# Minimum optical phonon frequency, density and maximum zone-centre phonon frequency without LO shift in a set of crystals of space group Cmmm

Here are minimum optical phonon frequency, density and maximum zone-centre phonon frequency without LO shift for 9 crystals of space group Cmmm. Every value was calculated with PBEsol, using the unnamed plane-wave code.

| crystal | min. optical phonon at Γ (cm⁻¹) | density (g/cm³) | max. phonon at Γ, no LO shift (cm⁻¹) |
|---|---|---|---|
| TaVSe5 | -111.3 | 4.10 | 332 |
| Na3ScAs2 | -30.4 | 2.50 | 244 |
| AlW | 35.7 | 11.61 | 356 |
| CdCo6Hg2Si3 | 84.2 | 10.63 | 382 |
| Y2AlGaNi8 | 95.8 | 7.56 | 413 |
| Al3PtRu2 | 111.4 | 9.88 | 353 |
| MgW | 112.9 | 10.40 | 291 |
| TiAl6W | 145.7 | 5.42 | 403 |
| TiMo | 175.2 | 7.76 | 236 |

For Na3ScAs2 the density is 2.50 g/cm³, the lowest in the set, whereas AlW reaches 11.61 g/cm³, the highest. Comparing density with minimum optical phonon frequency across the table, I don't see a clear pattern. One thing to check in the table is the sign of the phonon frequencies. A negative frequency here is really an imaginary one, which indicates that the structure is not stable in this form.